We calculated the Debye temperature and Poisson's ratio for 16 crystals of space group P1 with PET-MAD-S 1.6 in UPET, and the results are listed below.

| crystal | elastic Debye temperature (K) | Poisson's ratio |
|---|---|---|
| Sn4Se7S | 160.26 | 0.22 |
| Si2Sn2Se7S | 189.61 | 0.24 |
| Cd2Cu4Si2Te7Se | 192.83 | 0.34 |
| ZnAl2P2I2 | 233.12 | 0.22 |
| Cu3SbS4 | 234.09 | 0.37 |
| SiGeSeS3 | 269.70 | 0.23 |
| Mg2Zn2TeSeS2 | 272.20 | 0.33 |
| Al2In4SbAs3P2 | 278.42 | 0.29 |
| Si3Ge5SnPb | 304.85 | 0.25 |
| HfZn3AlGa2 | 326.92 | 0.26 |
| Al2Ga4As3P3 | 384.15 | 0.25 |
| Al2GaAs2P | 390.80 | 0.25 |
| Ta2NbW3C5 | 472.58 | 0.29 |
| ScGa4In3N8 | 484.01 | 0.30 |
| Zn4SiGeSn2N8 | 546.33 | 0.28 |
| Al3Ga5P4N4 | 557.16 | 0.25 |

The Poisson's ratio does not follow the Debye temperature in any clear way for these crystals. The Debye temperature is almost equal for ZnAl2P2I2 (233.12 K) and Cu3SbS4 (234.09 K). Their Poisson's ratio, however, differs clearly, with 0.22 for ZnAl2P2I2 and 0.37 for Cu3SbS4.